## Germanium-doped crystals, calculated distance to the site's neighbours and change in volume per atom

This table holds calculated values of the distance to the site's neighbours and change in volume per atom for 9 germanium-doped crystals. All calculations used MACE-MPA-0+D3(BJ) and were run in MACE.

```
crystal	crystal structure	defect	mean distance to neighbours (Å)	change in volume (%)
ZrPtSi	half-Heusler	Ge-doped, cell of 24 atoms	2.659	0.48
In3P2N	Pm	Ge-doped, cell of 24 atoms	2.558	5.28
GaInAs2	P3m1	Ge-doped, cell of 36 atoms	2.526	0.06
AlSb	zinc blende	Ge-doped, cell of 32 atoms	2.489	-0.81
GaSe	P6_3/mmc	Ge-doped, cell of 32 atoms	2.478	-0.35
Ga4Se3S	P3m1	Ge-doped, −2.4% biaxial strain in the (0001) plane, cell of 32 atoms	2.455	0.13
Al2Ga2AsP3	Fmm2	Ge-doped, cell of 32 atoms	2.390	-0.21
ScInCdO4	R3m	Ge-doped, cell of 28 atoms	2.021	-2.06
In2O3	R-3c	Ge-doped, cell of 40 atoms	1.988	-1.71
```

At the top of the range in change in volume per atom sits Ge-doped In3P2N with 5.28 %, and at the bottom Ge-doped ScInCdO4 with −2.06 %. In most cases, the crystal with the larger distance to the site's neighbours also has the larger change in volume per atom. An example that does not fit is Ge-doped AlSb, whose distance to the site's neighbours (2.489 Å) is larger than that of Ge-doped Ga4Se3S (2.455 Å), although its change in volume per atom (−0.81 %) is smaller than that of Ge-doped Ga4Se3S (0.13 %).